**Density of states near the Fermi level and mean nearest-neighbour distance of crystals that contain palladium**

For 15 crystals that contain palladium, the density of states near the Fermi level and mean nearest-neighbour distance were computed at the PBE level with GPAW. The results are collected in the table. Calculations of this kind do not show whether all of these crystals can be made. Some of them exist only on paper.

| crystal | structure | DOS within 0.2 eV of the Fermi level (states/eV per atom) | mean nearest-neighbour distance (Å) |
|---|---|---|---|
| Cd2Ag4AuPd | R-3m | 0.32 | 2.842 |
| LaPd2Sb2 | P4/nmm | 0.39 | 2.818 |
| LaPdRuSn2 | I-4m2 | 0.74 | 2.806 |
| PdPtPbSb | P3m1 | 0.48 | 2.779 |
| AlPd3 | Cu3Au type | 0.80 | 2.762 |
| FePd3 | Cu3Au type | 0.86 | 2.751 |
| NaPdPtSb | P3m1 | 0.54 | 2.730 |
| TiPdSi2 | P4/mmm | 0.50 | 2.682 |
| Pd5GePb | R3m | 0.60 | 2.577 |
| ZrPd3Si2Ge2 | Pm | 0.50 | 2.550 |
| FeNi4Pd2Pt | P4mm | 1.23 | 2.546 |
| Pd2Pt4Ge3 | Amm2 | 0.26 | 2.537 |
| Co3PdSi4 | R3 | 0.44 | 2.356 |
| PdO | wurtzite | 0.64 | 1.980 |
| Ag2PdH4 | I4/mmm | 0.04 | 1.863 |

Among the crystals listed, FeNi4Pd2Pt has the highest density of states near the Fermi level, at 1.23 states/eV per atom, and Ag2PdH4 the lowest, at 0.04 states/eV per atom. For these crystals, the mean nearest-neighbour distance cannot be judged from the density of states near the Fermi level, as no clear trend is seen.